Formation energy and band gap of crystals that contain mercury

Listed below are 10 crystals that contain mercury together with their formation energy and band gap. These values were obtained from calculations with r2SCAN performed in GPAW 26.7.0. The mean atomic mass given in the table was not a result of the calculations but followed directly from the chemical formula.

```
crystal      structure  formation energy (eV/atom)  mean atomic mass (u)  band gap (eV)
Ca2HgC3N6         C2/m                     −0.5483                  33.4           2.02
Zn3HgTe3Se          Cm                     −0.5076                 107.3           0.79
Cd2Hg3Te4Se         C2                     −0.3800                 141.6           0.16
Ag2HgSnS4         Ama2                     −0.3258                  82.9           0.00
Cu2HgGeS4         Ama2                     −0.3011                  66.1           0.00
AlGaCu10Hg4       Cmmm                      0.0374                  95.9           0.00
NaHg              Cmcm                     −0.2608                 111.8           0.00
Cd5HgTe6          C2/m                     −0.3532                 127.4           0.00
AuHg2Bi          F-43m                      0.1948                 201.8           0.00
Hg2GeSnBi3P         P1                      0.1165                 156.3           0.00
```

The formation energy was highest for AuHg2Bi, at 0.1948 eV/atom, and lowest for Ca2HgC3N6, at −0.5483 eV/atom. A tendency was apparent for the band gap to be smaller in crystals whose formation energy was higher. The 3 crystals that contain tellurium had a mean formation energy of −0.4136 eV/atom, against −0.1553 eV/atom for the others.